The table lists minimum optical phonon frequency, maximum zone-centre phonon frequency without LO shift, elastic constant C12 and mean nearest-neighbour distance for 15 crystals of space group Pm-3m that contain nitrogen, calculated with r2SCAN in the unnamed code.

```
crystal	min. optical phonon at Γ (cm⁻¹)	max. phonon at Γ, no LO shift (cm⁻¹)	C12 (GPa)	mean nearest-neighbour distance (Å)
Y3CuN	60	375	66.11	2.564
La3ScN	74	226	39.39	2.805
La3YN	79	202	38.48	2.837
Y3ZnN	96	381	40.28	2.580
Y3CdN	100	351	44.26	2.611
Y3MgN	117	328	47.64	2.642
ZrHf3N4	145	521	119.58	2.270
Sc3InN	153	477	56.06	2.412
YSc3N	161	274	79.94	2.515
Sc3InN4	166	546	123.84	2.272
Ti3NbN4	195	573	111.26	2.142
Sc3NbN4	224	544	112.74	2.226
Sc3TiN4	225	578	111.14	2.212
Sc3ZrN4	235	542	108.36	2.258
Ti4C3N	293	614	133.29	2.151
```

Mean nearest-neighbour distance and elastic constant C12 tend to move in opposite directions here. Crystals with a larger mean nearest-neighbour distance mostly show a lower elastic constant C12. Compared with Sc3TiN4, Sc3InN4 has a larger mean nearest-neighbour distance (2.272 Å against 2.212 Å) but a higher elastic constant C12 (123.84 GPa against 111.14 GPa), contrary to the tendency. The highest elastic constant C12 in the table belongs to Ti4C3N (133.29 GPa), the lowest to La3YN (38.48 GPa).